The following table contains the maximum shift of a host atom and outward shift of the neighbours of 10 tungsten vacancies in crystals that contain selenium. All values are calculated, using MACE-MPA-0+D3(BJ) in MACE.

| crystal | crystal structure | defect | max. shift of a host atom (Å) | mean outward shift of neighbours (Å) |
|---|---|---|---|---|
| WSeS | P-6m2 | W vacancy (next to 6 S), cell of 35 atoms | 0.07 | -0.05 |
| W2SeS3 | P-6m2 | W vacancy (site 3 of 3), cell of 35 atoms | 0.08 | -0.07 |
| WMoSe2S2 | P-6m2 | W vacancy, cell of 23 atoms | 0.10 | -0.06 |
| W4TeSe7 | P3m1 | W vacancy (site 3 of 4), cell of 35 atoms | 0.10 | -0.10 |
| W4SeS7 | P3m1 | W vacancy (site 1 of 4), cell of 47 atoms | 0.12 | -0.08 |
| W3MoSe8 | Pmm2 | W vacancy (site 2 of 3), cell of 23 atoms | 0.15 | -0.11 |
| WMoSe4 | P-6m2 | W vacancy, cell of 23 atoms | 0.15 | -0.11 |
| W4Se3S5 | Cm | W vacancy (site 1 of 4), cell of 23 atoms | 0.16 | -0.09 |
| W2Mo2TeSe7 | P3m1 | W vacancy (site 2 of 2), cell of 35 atoms | 0.19 | -0.10 |
| WMoTeSe3 | Imm2 | W vacancy (next to 2 Se and 4 Te), cell of 23 atoms | 0.41 | -0.10 |

The W vacancy in WMoTeSe3 shows the largest maximum shift of a host atom, 0.41 Å, whereas the W vacancy in WSeS shows the smallest, 0.07 Å. Crystals with a larger outward shift of the neighbours tend to have a smaller maximum shift of a host atom. The W vacancy in W2Mo2TeSe7 and the W vacancy in W3MoSe8 run against this tendency. The W vacancy in W2Mo2TeSe7 has the larger outward shift of the neighbours of the two (-0.10 Å against -0.11 Å), yet its maximum shift of a host atom is larger (0.19 Å against 0.15 Å). Another exception concerns the W vacancy in WMoTeSe3 and the W vacancy in WMoSe4. Of the two, the W vacancy in WMoTeSe3 has the larger outward shift of the neighbours, -0.10 Å as opposed to -0.11 Å. Its maximum shift of a host atom, however, is larger than that of the W vacancy in WMoSe4, at 0.41 Å against 0.15 Å. Taking the 3 crystals that contain tellurium as a group gives a mean maximum shift of a host atom of 0.23 Å, compared with 0.12 Å for the rest of the table.